The surface energy and mean nearest-neighbour distance of films that contain tin

The table covers 11 films that contain tin. Its columns give the surface energy and mean nearest-neighbour distance, as calculated with SevenNet-l3i5 in SevenNet.

<table>
<tr><th>crystal</th><th>crystal structure</th><th>film</th><th>surface energy (J/m²)</th><th>mean nearest-neighbour distance (Å)</th></tr>
<tr><td>GeSnO4(100)</td><td>Cmmm</td><td>9.7 Å</td><td>1.00</td><td>1.93</td></tr>
<tr><td>Sr2TiSnO6(100)</td><td>P4/mbm</td><td>11.3 Å</td><td>0.93</td><td>2.05</td></tr>
<tr><td>SnGeSiC(11-20)</td><td>R3m</td><td>5.7 Å</td><td>0.93</td><td>2.05</td></tr>
<tr><td>TiFe2Sn(110)</td><td>Heusler</td><td>10.5 Å</td><td>1.23</td><td>2.51</td></tr>
<tr><td>BaAg2SnS4(001)</td><td>I222</td><td>8.3 Å</td><td>0.16</td><td>2.53</td></tr>
<tr><td>CuAuSn2(001)</td><td>Pnnm</td><td>6.4 Å</td><td>0.56</td><td>2.70</td></tr>
<tr><td>SnPbSe2(11-20)</td><td>R-3m</td><td>4.3 Å</td><td>0.14</td><td>2.78</td></tr>
<tr><td>AuSn4(110)</td><td>Ccce</td><td>8.7 Å</td><td>0.23</td><td>2.85</td></tr>
<tr><td>SiSn3(110)</td><td>I-42d</td><td>5.6 Å</td><td>0.22</td><td>2.87</td></tr>
<tr><td>SnSb(001)</td><td>rock salt</td><td>6.1 Å</td><td>0.12</td><td>2.93</td></tr>
<tr><td>LaSn3(111)</td><td>Cu3Au type</td><td>5.6 Å</td><td>0.35</td><td>3.13</td></tr>
</table>

The mean nearest-neighbour distance ranges from 1.93 Å for GeSnO4(100) to 3.13 Å for LaSn3(111). The table shows a tendency. The larger the mean nearest-neighbour distance, the lower the surface energy, in most cases.

LaSn3(111) and SnPbSe2(11-20) are an exception. LaSn3(111) has the larger mean nearest-neighbour distance (3.13 Å against 2.78 Å). Yet its surface energy is higher, at 0.35 J/m² against 0.14 J/m². The mean nearest-neighbour distance is almost equal for TiFe2Sn(110) (2.51 Å) and BaAg2SnS4(001) (2.53 Å). The surface energy is not: 1.23 J/m² against 0.16 J/m².